The values in the table are computed ones: the formation energy and volume per atom of 11 crystals of four elements, from PBEsol runs in VASP 6.6.1. The mean atomic mass is included for reference and is simply worked out from the formula of each crystal.

```
crystal              formation energy (eV/atom)  volume per atom (Å³)  mean atomic mass (u)
Na2NbSbO6 (R-3)                           −2.14                  11.7                  35.7
Y3Al3In2N8 (Cm)                           −1.00                  11.7                  43.1
SiGeSn2O6 (R3)                            −1.94                  14.1                  43.4
Ni4WMo3S16 (C2)                           −0.45                  15.8                  50.8
Si5Ge5SnC (Pm)                             0.22                  20.2                  52.9
Sr3CaAs2H2 (Fmmm)                         −0.87                  24.5                  56.8
Ca4SbBr2N (I-4m2)                         −1.35                  25.9                  57.0
Al4In2As5N (P3m1)                         −0.30                  22.3                  60.5
Ga4GeSb2Te (I-42m)                        −0.13                  27.4                  90.3
Cd2Pb2SeS3 (P3m1)                         −0.44                  30.0                 101.8
La2GaBiBr3 (P4/mmm)                       −1.06                  32.4                 113.7
```

If you compare two crystals from the table, the one with the larger volume per atom usually also has the higher mean atomic mass. The tendency does not hold for Sr3CaAs2H2 and Al4In2As5N. The volume per atom of Sr3CaAs2H2 is larger, 24.5 Å³ compared with 22.3 Å³, but its mean atomic mass, 56.8 u, is lower than that of Al4In2As5N, 60.5 u.

Bear in mind that these calculations say nothing about whether every crystal here can be made, and some are known only on paper.